**Computed Young's modulus, formation energy, elastic constant C33 and elastic constant C11 of crystals of two elements**

This file holds Young's modulus, formation energy, elastic constant C33 and elastic constant C11 for 10 crystals of two elements. The values come from PBE calculations run in the unnamed code.

| crystal | structure | Young's modulus (GPa) | formation energy (eV/atom) | C33 (GPa) | C11 (GPa) |
|---|---|---|---|---|---|
| In4Cu | I4/mmm | 8.9 | 0.060 | 46.41 | 55.68 |
| GeO2 | P3_121 | 63.1 | −1.587 | 95.11 | 58.97 |
| La2Sn | P6_3/mmc | 46.2 | −0.598 | 81.71 | 67.23 |
| La2Ge | P6_3/mmc | 44.2 | −0.548 | 81.25 | 70.09 |
| Sn3N4 | P31c | 117.0 | 0.355 | 177.26 | 171.46 |
| SnO2 | P4_2/mnm | 217.4 | −1.613 | 376.58 | 209.55 |
| SnC | P6_3mc | 208.3 | 0.750 | 274.57 | 246.64 |
| Al5W | P6_322 | 239.1 | −0.163 | 284.35 | 246.83 |
| Ta2C | P-31m | 363.6 | −0.612 | 481.28 | 448.43 |
| Ta2N | P-31m | 383.0 | −0.906 | 472.10 | 471.70 |

- The highest Young's modulus belongs to Ta2N (383.0 GPa). The lowest Young's modulus belongs to In4Cu (8.9 GPa).
- In most cases, the Young's modulus is higher where the elastic constant C33 is higher. This is a tendency, not a rule.
- SnO2 is an exception. Its elastic constant C33 is higher than that of Al5W (376.58 GPa against 284.35 GPa). Yet its Young's modulus is lower: 217.4 GPa against 239.1 GPa.